For 6 point defects in crystals that contain osmium, the substitution energy, distance to the site's neighbours and change in volume per atom were obtained from PET-MAD-S 1.6 calculations in UPET 0.3.1 and are collected in the following table.

\begin{tabular}{lrrrrr}
\hline
crystal & crystal structure & defect & substitution energy (eV) & mean distance to neighbours (Å) & change in volume (\%) \\
\hline
OsO2 & P4\_2/mnm & V-doped, cell of 24 atoms & -4.05 & 1.936 & -0.900 \\
CsOs2O6 & Fd-3m & Ba-doped, cell of 36 atoms & -2.49 & 2.961 & -1.031 \\
OsSe2 & Pa-3 & S-doped, cell of 24 atoms & -0.19 & 2.446 & -1.008 \\
ScOs2 & P6\_3/mmc & Hf-doped, cell of 36 atoms & 0.01 & 3.071 & 0.072 \\
AlOs2W & Heusler & Si-doped, cell of 32 atoms & 1.24 & 2.616 & -0.346 \\
Ba2LiOsO6 & Fm-3m & Bi-doped, cell of 40 atoms & 2.33 & 2.099 & 2.988 \\
\hline
\end{tabular}

In most cases, the change in volume per atom is larger where the substitution energy is higher. This tendency does not hold for Ba-doped CsOs2O6 and V-doped OsO2. Although Ba-doped CsOs2O6 has the higher substitution energy of the two (-2.49 eV against -4.05 eV), its change in volume per atom, -1.031 %, is smaller than that of V-doped OsO2, -0.900 %. Of all entries, Bi-doped Ba2LiOsO6 shows the largest change in volume per atom (2.988 %) and Ba-doped CsOs2O6 the smallest (-1.031 %). All defects are neutral, and their energies refer to atoms exchanged with the pure elements.